The density of states near the Fermi level and work function below were calculated for 7 films with (100) faces with PBE, using Quantum ESPRESSO 7.5.

```
crystal        crystal structure                    film  DOS within 0.2 eV of the Fermi level (states/eV per atom)  work function (eV)
Zr2Hf3N5(100)               C2/m                  14.0 Å                                                      0.319               3.934
TiTaSi4(100)                Amm2                   7.1 Å                                                      0.461               4.663
V2SeO3(100)                    –  9 Å, Se at the surface                                                      0.465               5.176
Zr2Si3Ge(100)                 C2                   9.0 Å                                                      0.477               3.932
MoO2(100)               P4_2/mnm                   9.3 Å                                                      0.790               4.700
TiMo(100)                   Cmmm                  11.1 Å                                                      1.362               3.659
WMo(100)                    Cmmm                   4.8 Å                                                      2.001               4.099
```

The work function is largest for V2SeO3(100), at 5.176 eV, and smallest for TiMo(100), at 3.659 eV. Sorting by work function leaves the density of states near the Fermi level without a clear pattern.